# Results for crystals of space group Immm that contain nitrogen, lattice parameter b and mean nearest-neighbour distance

Below you'll find lattice parameter b and mean nearest-neighbour distance of 6 crystals of space group Immm that contain nitrogen, as calculated with PET-MAD-S 1.6+D3(BJ) in UPET.

| crystal | b (Å) | mean nearest-neighbour distance (Å) |
|---|---|---|
| Sc2AlN3 | 4.410 | 2.106 |
| Sc2GaN3 | 4.464 | 2.157 |
| Sc2InN3 | 4.539 | 2.235 |
| Sc2BiN3 | 4.735 | 2.238 |
| YSc2N3 | 4.634 | 2.253 |
| Lu2YN3 | 4.763 | 2.357 |

In general, a larger lattice parameter b comes with a larger mean nearest-neighbour distance in this table. Against the tendency, Sc2BiN3 and YSc2N3 stand the other way round in mean nearest-neighbour distance: Sc2BiN3 has the larger lattice parameter b (4.735 Å vs. 4.634 Å), but a mean nearest-neighbour distance of 2.238 Å, which is smaller than 2.253 Å. Of all entries, Lu2YN3 shows the largest mean nearest-neighbour distance, 2.357 Å, and Sc2AlN3 the smallest, 2.106 Å.